For 10 crystals of space group P4/mmm that contain tungsten, the table gives the density of states near the Fermi level and Fermi velocity as calculated with PBE in SIESTA. Structures were not relaxed with the method used here but earlier, with PBEsol. The mean atomic mass is not a result of the calculations. It follows directly from the formula.

```
crystal  DOS within 0.2 eV of the Fermi level (states/eV per atom)  mean Fermi velocity (×10⁵ m/s)  mean atomic mass (u)
TaW2Mo                                                        0.38                            7.94                   161
Ta3W                                                          1.03                            5.79                   182
WMo3                                                          0.54                            4.80                   118
TiNi2W                                                        0.90                            2.98                    87
TiTaW2                                                        1.19                            4.92                   149
TaNbW2                                                        0.65                            7.05                   160
TiIr2W                                                        0.82                            4.21                   154
Ti3W                                                          1.74                            3.04                    82
AgIr2W                                                        0.79                            5.28                   169
CuIr2W                                                        0.78                            5.34                   158
```

- Looking at the Fermi velocity column, the highest value belongs to TaW2Mo (7.94 ×10⁵ m/s) and the lowest to TiNi2W (2.98 ×10⁵ m/s).
- In most cases, a crystal with a higher mean atomic mass also has a higher Fermi velocity.
- Ta3W goes against this tendency. Its mean atomic mass is higher than that of TaW2Mo (182 u against 161 u), yet its Fermi velocity, 5.79 ×10⁵ m/s, is lower than the 7.94 ×10⁵ m/s of TaW2Mo.
- For the 4 crystals that contain titanium, the Fermi velocity averages 3.79 ×10⁵ m/s. The other crystals average 6.03 ×10⁵ m/s.
- The mean atomic mass of TaW2Mo (161 u) is close to that of CuIr2W (158 u). Their Fermi velocity, however, differs clearly: 7.94 ×10⁵ m/s for TaW2Mo, 5.34 ×10⁵ m/s for CuIr2W.